### Computed band gap and effective hole mass for a set of crystals that contain germanium

All entries in the table below, the band gap and effective hole mass of 9 crystals that contain germanium, are results of calculations with PBE performed in GPAW 26.7.0 with local orbitals. These calculations start from structures previously relaxed with PBEsol. Newcomers should be aware that PBE usually gives band gaps that are smaller than measured values.

| crystal | structure | band gap (eV) | hole mass (mₑ) |
|---|---|---|---|
| Ge2SiN4 | Pm | 2.92 | 1.44 |
| Si14GeSn | P-42m | 0.38 | 0.21 |
| HfGeO4 | Cmmm | 1.47 | 1.67 |
| GeSn3F8 | C2 | 3.28 | 1.91 |
| ZrGeO4 | Cmmm | 1.21 | 1.51 |
| HfSiGeSnO8 | I-4m2 | 2.78 | 2.40 |
| GeSnF4 | C222_1 | 3.53 | 1.74 |
| Li4GeO4 | P-1 | 4.12 | 4.25 |
| Ge3SnF8 | C2 | 3.66 | 1.85 |

On the whole, the effective hole mass is larger in crystals whose band gap is larger, although not in every case. One exception is GeSnF4: its band gap of 3.53 eV is larger than that of HfSiGeSnO8 (2.78 eV), but its effective hole mass, 1.74 mₑ, is smaller than the 2.40 mₑ of HfSiGeSnO8.

A useful split is between the 4 crystals that contain oxygen and the others. The mean effective hole mass is 2.46 mₑ for the former and 1.43 mₑ for the latter. In this set, no crystal exceeds Li4GeO4 in effective hole mass (4.25 mₑ), and none falls below Si14GeSn (0.21 mₑ).